Fermi velocity and volume per atom for a set of crystals that contain indium

The table below lists the Fermi velocity and volume per atom of 7 crystals that contain indium, all calculated with r2SCAN+rVV10 in the unnamed code.

```
crystal     structure  mean Fermi velocity (×10⁵ m/s)  volume per atom (Å³)
ScInSiS          P3m1                            2.61                 24.41
InNiSb   half-Heusler                            7.60                 19.76
In2Ni          P4/mmm                            7.62                 19.22
InNiAu2         I-4m2                            7.10                 16.17
InCuPd2        P4/mmm                            6.80                 15.03
InNiCu2        P4/mmm                            6.31                 13.17
InNi2Cu        P4/mmm                            4.41                 12.75
```

The Fermi velocity ranges from 2.61 ×10⁵ m/s for ScInSiS up to 7.62 ×10⁵ m/s for In2Ni. We find no clear pattern linking the Fermi velocity to the volume per atom in this set.